**The density of states near the Fermi level and work function of films that contain hafnium**

Here are 9 films that contain hafnium, each with its density of states near the Fermi level and work function as calculated using LDA in SIESTA 5.4.2. Before any of these values were calculated, the structures were relaxed using r2SCAN.

```
crystal	crystal structure	film	DOS within 0.2 eV of the Fermi level (states/eV per atom)	work function (eV)
SrHfB2C2(11-20)	P-3m1	8.9 Å	0.357	2.3
Hf2Si(100)	I4/mcm	9.8 Å	0.688	2.8
ZrHf3N4(010)	C2/m	6.4 Å	0.481	3.1
HfTi2CN2(010)	Imm2	6.5 Å	0.358	3.2
Hf2Ge(101)	I4/mcm	6.1 Å	0.945	3.4
HfWO4(010)	Cmmm	10.4 Å	0.662	3.5
Hf2TiC3(10-10)	P-3m1	11.1 Å	0.439	3.6
HfTa2Si6(001)	C222	19.9 Å	0.419	4.2
HfB2(11-20)	P6/mmm	7.8 Å	0.455	4.3
```

The density of states near the Fermi level and the work function show no clear relation to each other here.